Listed here are 18 crystals that contain aluminium together with their electron mean free path at 300 K and Drude plasma energy. The values come from PBEsol calculations run in the unnamed plane-wave code.

| crystal | structure | electron mean free path at 300 K (nm) | Drude plasma energy (eV) |
|---|---|---|---|
| CaAl2Si2 | P-3m1 | 15 | 2.4 |
| AlRu | P3m1 | 5 | 4.1 |
| Al3Ru2 | I4/mmm | 21 | 4.3 |
| SrAl4 | I4/mmm | 11 | 4.4 |
| SrMg2AlIn | I4mm | 9 | 4.8 |
| HfAl3 | I4/mmm | 16 | 4.8 |
| Al2PtRu | P4/mmm | 70 | 4.8 |
| LaAl4 | I4/mmm | 7 | 5.1 |
| TaAlCoRh | P4mm | 8 | 5.3 |
| Al3NiAg | P3m1 | 26 | 5.5 |
| YAl3 | Cu3Au type | 18 | 5.8 |
| AlCu2Pt | P-3m1 | 15 | 6.5 |
| Al3NiCu2 | P-3m1 | 21 | 6.6 |
| Al2NiPt | P4/mmm | 11 | 7.0 |
| AlRu | NiAs type | 10 | 7.3 |
| Al2Cu | P-3m1 | 19 | 7.6 |
| AlCuAg | half-Heusler | 12 | 9.2 |
| Al4Ag | I4/m | 12 | 9.5 |

There is no clear connection between the Drude plasma energy and the electron mean free path at 300 K of these crystals. Of the crystals listed, 3 contain silver. Their mean Drude plasma energy is 8.1 eV, compared with 5.4 eV for the others. Of all entries, CaAl2Si2 shows the lowest Drude plasma energy, 2.4 eV, while Al4Ag shows the highest, 9.5 eV.